## Volume per atom and minimum direct gap for crystals that contain tellurium

This table holds calculated volume per atom and minimum direct gap for 11 crystals that contain tellurium. The method is r2SCAN+D3(BJ)-ATM, and the program is the unnamed code.

| crystal | volume per atom (Å³) | minimum direct gap (eV) |
|---|---|---|
| LiTaTeO6 (Imma) | 14.77 | 3.7 |
| LiPTeO6 (Imma) | 11.43 | 2.8 |
| ZnTe (zinc blende) | 28.16 | 1.9 |
| AlCuTe2 (I-42d) | 27.03 | 1.7 |
| WTeS (R3m) | 21.63 | 1.6 |
| ZnCdTeSe (Pmm2) | 28.25 | 1.0 |
| La4Te3N2 (Pnnm) | 29.89 | 1.0 |
| ScSbTe3 (P2/m) | 31.72 | 1.0 |
| GeBiTe3 (P-31m) | 34.44 | 0.6 |
| InCuTe2 (I-42d) | 29.90 | 0.5 |
| InCuTe2 (P-4m2) | 29.93 | 0.4 |

As minimum direct gap rises, volume per atom mostly falls. Against this tendency, the minimum direct gap of ZnTe exceeds that of WTeS (1.9 eV against 1.6 eV), while its volume per atom is larger: 28.16 Å³ against 21.63 Å³. ScSbTe3 likewise runs against the trend. Its minimum direct gap of 1.0 eV is larger than the 0.5 eV of InCuTe2 (I-42d), while its volume per atom of 31.72 Å³ is larger than the 29.90 Å³ of InCuTe2 (I-42d). Volume per atom ranges from 11.43 Å³ for LiPTeO6 to 34.44 Å³ for GeBiTe3.